Shear modulus, longitudinal speed of sound and effective electron mass of crystals that contain zinc

This page lists the shear modulus, longitudinal speed of sound and effective electron mass of 7 crystals that contain zinc. I calculated all values with PBEsol in VASP 6.6.1.

```
crystal     structure  shear modulus (GPa)  longitudinal speed of sound (km/s)  electron mass (mₑ)
ZnCd2Te3         Imm2                16.62                                3.38                0.06
MgZn5Te6         Pmm2                20.89                                3.75                0.10
MgZn2Te2Se      I-4m2                18.74                                3.88                0.12
ZnWO4            P2/c                57.03                                5.46                1.37
Li2Zn2AsP       P-4m2                49.14                                5.50                0.29
Na2ZnSnO4        C2/m                59.56                                5.94                0.30
ZnSiP2          I-42d                55.48                                6.96                0.34
```

- The highest shear modulus in the table belongs to Na2ZnSnO4 (59.56 GPa), the lowest to ZnCd2Te3 (16.62 GPa).
- I see a general tendency for a larger effective electron mass to go with a higher shear modulus.
- MgZn2Te2Se does not fit the trend. Compared with MgZn5Te6, its effective electron mass is larger (0.12 mₑ against 0.10 mₑ), while its shear modulus is lower (18.74 GPa against 20.89 GPa).
- Averaged over the 3 crystals that contain tellurium, the shear modulus is 18.75 GPa, against 55.30 GPa for the rest.